The elastic constant C12 and Young's modulus shown here for 20 crystals that contain potassium come from r2SCAN calculations run in the unnamed code.

```
crystal,C12 (GPa),Young's modulus (GPa)
KLaZr2O6 (Fm-3m),84.0,237
K3Ta2NbO9 (P4/mmm),82.2,326
KLaZr2O6 (P4/mmm),73.2,228
K2TaBiO6 (Fm-3m),59.5,266
KZnF3 (cubic perovskite),54.7,103
KPdF3 (cubic perovskite),54.1,58
K2ZnCdP2 (P-6m2),38.4,61
ThK2F6 (P-62m),37.6,57
KLaHfO4 (P4/nmm),35.0,116
KCdF3 (cubic perovskite),34.2,64
KCrS2 (R-3m),31.3,97
K2ZnCdSb2 (P-6m2),28.7,44
KGeSb (P6_3mc),17.6,46
KNa2CuO2 (I4mm),15.2,21
K2O (antifluorite),15.0,39
KClO3 (R3m),14.1,29
K4CdP2 (R-3m),10.7,22
K4CdAs2 (R-3m),9.4,20
KMgBi (P4/nmm),6.7,36
RbKBr2 (P4/mmm),6.1,24
```

The elastic constant C12 ranges from 6.1 GPa for RbKBr2 up to 84.0 GPa for KLaZr2O6 (Fm-3m). The elastic constant C12 and the Young's modulus mostly move together, so a higher elastic constant C12 usually means a higher Young's modulus. Not every pair fits. The elastic constant C12 of KNa2CuO2 is higher than that of KMgBi (15.2 GPa against 6.7 GPa), and still the Young's modulus of KNa2CuO2 is lower (21 GPa against 36 GPa). On average, the elastic constant C12 is 64.1 GPa for the 3 crystals that contain lanthanum and 30.3 GPa for the rest.